Calculated effective electron mass and minimum direct gap of crystals that contain strontium

Below are effective electron mass and minimum direct gap of 11 crystals that contain strontium, calculated with r2SCAN using VASP 6.6.1. Before these calculations, all structures had been relaxed with PBE. Mean atomic masses come straight from the formulas, not from the calculations.

| crystal | electron mass (mₑ) | mean atomic mass (u) | minimum direct gap (eV) |
|---|---|---|---|
| Rb2BaSrBr6 (P2_1/c) | 0.38 | 87.5 | 5.04 |
| Sr3HfTi2O9 (P4/mmm) | 0.69 | 45.4 | 2.54 |
| Sr3GaPO7 (P6_3mc) | 0.49 | 39.6 | 3.44 |
| Sr2ZrHfO6 (I4/m) | 0.67 | 54.1 | 4.40 |
| Sr2HfSnO6 (I4/m) | 0.40 | 56.8 | 4.62 |
| SrLi3AlTe4 (P-43m) | 0.33 | 71.8 | 1.94 |
| Sr3Hf2SnO9 (P4/mmm) | 0.43 | 58.8 | 3.76 |
| SrF2 (Pnma) | 0.49 | 41.9 | 7.84 |
| BaSrZr2O6 (R3m) | 0.54 | 50.3 | 3.78 |
| SrHfAl2O6 (P4/mmm) | 0.62 | 41.6 | 3.15 |
| BaSrZrHfO6 (Pmmm) | 0.52 | 59.1 | 3.98 |

No clear trend links effective electron mass to minimum direct gap in this set. Of all entries, SrF2 has the largest minimum direct gap (7.84 eV) and SrLi3AlTe4 the smallest (1.94 eV).